# Calculated band gaps for crystals of space group C2/m that contain bromine

We calculate the band gaps of 6 crystals of space group C2/m that contain bromine with r2SCAN+D3(BJ) in GPAW and collect the values in the table below. Before these calculations, PBE+D3(BJ) relaxes the crystal structures. Unlike the other columns, the mean atomic mass follows directly from the formula.

```
crystal  band gap (eV)  mean atomic mass (u)
CuAsBr4           0.34                 76.35
AgAsBr4           1.30                 83.73
LiAsBr4           2.16                 66.91
SbBr3             2.45                 90.37
LiBiBr4           2.75                 89.26
BiBr3             3.02                112.17
```

In most pairs of crystals, the one with the larger band gap also has the higher mean atomic mass. LiAsBr4 and CuAsBr4 go against this tendency: LiAsBr4 has the larger band gap (2.16 eV against 0.34 eV), yet its mean atomic mass is lower (66.91 u against 76.35 u). The band gap peaks at 3.02 eV for BiBr3 and bottoms out at 0.34 eV for CuAsBr4.